CP2K was used with PBE to calculate surface energy and band gap. The calculations cover 10 films with (11-20) faces that contain phosphorus. The table below gives the results.

```
crystal            crystal structure   film  surface energy (J/m²)  band gap (eV)
Ga2InAs2P(11-20)                P3m1  8.2 Å                   0.47            1.2
Ga5As4P(11-20)                   R3m  6.0 Å                   0.63            0.4
AlGa2In2P5(11-20)                R3m  8.0 Å                   0.64            1.4
AlB2AsP2(11-20)                 P3m1  3.5 Å                   0.64            1.5
Mg2PCl(11-20)                   P3m1  9.9 Å                   0.66            1.5
Ga2AsP(11-20)                    R3m  5.9 Å                   0.68            0.5
Al2AsP(11-20)                    R3m  9.9 Å                   0.79            0.9
Hf2PN(11-20)                    R-3m  3.4 Å                   1.43            0.0
VCoP2(11-20)                P6_3/mmc  8.2 Å                   1.94            0.0
TaNbP2(11-20)                  P-6m2  6.6 Å                   2.44            0.0
```

- The data show an inverse tendency. A larger band gap generally comes with a lower surface energy.
- Mg2PCl(11-20) and Ga5As4P(11-20) are an example of an exception. Although the band gap of Mg2PCl(11-20) is larger, at 1.5 eV against 0.4 eV, its surface energy is higher, at 0.66 J/m² against 0.63 J/m².
- For TaNbP2(11-20), the surface energy is 2.44 J/m². No other crystal in the table reaches this value. At the other end, Ga2InAs2P(11-20) has the lowest surface energy, 0.47 J/m².